Maximum gap near the Fermi level and maximum shift of a host atom of nitrogen vacancies

The table below lists the maximum gap near the Fermi level and maximum shift of a host atom of 10 nitrogen vacancies, as calculated with PBE in the unnamed code.

| crystal | crystal structure | defect | max. gap near the Fermi level (eV) | max. shift of a host atom (Å) |
|---|---|---|---|---|
| InN | wurtzite | N vacancy, cell of 35 atoms | 0.81 | 0.04 |
| YScGaN3 | P3m1 | N vacancy (next to 3 Sc and 3 Y), cell of 23 atoms | 0.39 | 0.07 |
| Al2InN3 | Cmc2_1 | N vacancy (3-fold site), cell of 47 atoms | 2.19 | 0.21 |
| TaAlN2O | Cc | N vacancy (next to 1 Al and 2 Ta), cell of 39 atoms | 1.59 | 0.20 |
| Y2Sc3AlN6 | C2/m | N vacancy (site 1 of 2), cell of 35 atoms | 0.27 | 0.20 |
| AlGaInN3 | Cm | N vacancy (next to 1 Ga and 3 In), cell of 35 atoms | 1.39 | 0.21 |
| Sc3Al2GaN6 | R3 | N vacancy (site 2 of 4), cell of 23 atoms | 1.08 | 0.08 |
| ScN | rock salt | N vacancy, cell of 31 atoms | 0.28 | 0.08 |
| Sc7InN8 | C2/m | N vacancy (site 3 of 3), cell of 31 atoms | 0.45 | 0.26 |
| Sc4AlInN6 | C2/m | N vacancy (next to 2 Al, 1 In and 3 Sc), cell of 23 atoms | 0.55 | 0.34 |

No consistent connection is found between the maximum gap near the Fermi level and the maximum shift of a host atom of the crystals listed. Of the crystals listed, the N vacancy in Sc4AlInN6 has the largest maximum shift of a host atom, at 0.34 Å, and the N vacancy in InN the smallest, at 0.04 Å.